Here are 6 crystals that contain fluorine with their mean nearest-neighbour distance, density and density of states near the Fermi level, calculated with PW91 using VASP 6.6.1. The average atomic mass column needs no calculation beyond the formula itself.

| crystal | mean nearest-neighbour distance (Å) | density (g/cm³) | DOS within 0.2 eV of the Fermi level (states/eV per atom) | mean atomic mass (u) |
|---|---|---|---|---|
| ZnWF6 (R-3) | 1.99 | 5.31 | 1.7 | 45 |
| Li2NbF6 (P-31m) | 2.03 | 3.59 | 1.1 | 25 |
| MnWF6 (R-3) | 2.00 | 4.46 | 0.8 | 44 |
| Li2VF6 (P-31m) | 1.91 | 3.17 | 0.7 | 20 |
| Na2F (CdI2 type) | 2.40 | 1.79 | 0.2 | 22 |
| Li2F (CdI2 type) | 2.04 | 1.49 | 0.1 | 11 |

ZnWF6 has the highest density of states near the Fermi level in the table, at 1.7 states/eV per atom, and Li2F the lowest, at 0.1 states/eV per atom. Where the density is higher, the density of states near the Fermi level tends to be higher too. MnWF6 and Li2NbF6 go the other way. The density is 4.46 g/cm³ for MnWF6 and 3.59 g/cm³ for Li2NbF6, so higher for MnWF6, but the density of states near the Fermi level of MnWF6 is lower, 0.8 states/eV per atom against 1.1 states/eV per atom.